### Calculated transverse speed of sound and elastic constant C11 of crystals that contain carbon

The transverse speed of sound and elastic constant C11 shown here for 19 crystals that contain carbon are calculated values. The unnamed code was used, with PBEsol as the method.

| crystal | structure | transverse speed of sound (km/s) | C11 (GPa) |
|---|---|---|---|
| NbMo3CN3 | P3m1 | 5.31 | 637.5 |
| YIn3C3 | P6_3/mmc | 3.42 | 262.9 |
| Ti4C3N | Pm-3m | 6.35 | 585.8 |
| MoSi3C4 | P3m1 | 5.72 | 444.0 |
| TaSi3C4 | P3m1 | 4.51 | 433.4 |
| MoSiC2 | R3m | 4.28 | 389.0 |
| TiMo3CN3 | P3m1 | 5.48 | 632.4 |
| TiVC | P4/nmm | 4.79 | 369.9 |
| Si2Ge3C | P3m1 | 3.64 | 162.3 |
| ScIn3C3 | P6_3/mmc | 3.33 | 257.7 |
| Ti3CN2 | P-3m1 | 6.21 | 555.0 |
| TaNb3CN3 | P3m1 | 2.61 | 292.5 |
| WSiC2 | R3m | 3.67 | 429.2 |
| LuIn3C3 | P6_3/mmc | 3.09 | 266.0 |
| ZrMo3CN3 | P3m1 | 5.08 | 584.2 |
| NbSi3C4 | P3m1 | 4.97 | 424.4 |
| Si4SnC5 | P3m1 | 5.97 | 424.1 |
| NbSiC2 | R3m | 3.99 | 372.4 |
| Zr3CN2 | P-3m1 | 4.86 | 475.0 |

For NbMo3CN3, an elastic constant C11 of 637.5 GPa is calculated, which is the highest in the table. The lowest elastic constant C11 is that of Si2Ge3C, 162.3 GPa. Crystals with a higher elastic constant C11 tend to have a higher transverse speed of sound as well.

An exception is found for Zr3CN2 and Si4SnC5: the elastic constant C11 of Zr3CN2 is higher (475.0 GPa against 424.1 GPa), yet its transverse speed of sound is lower (4.86 km/s against 5.97 km/s). The tendency is also broken by NbMo3CN3 and Ti3CN2. With 637.5 GPa, the elastic constant C11 of NbMo3CN3 is higher than the 555.0 GPa of Ti3CN2, whereas its transverse speed of sound of 5.31 km/s is lower than the 6.21 km/s of Ti3CN2. A nearly equal elastic constant C11 (429.2 GPa and 424.1 GPa) does not imply a similar transverse speed of sound, as is seen for WSiC2 and Si4SnC5, with 3.67 km/s and 5.97 km/s.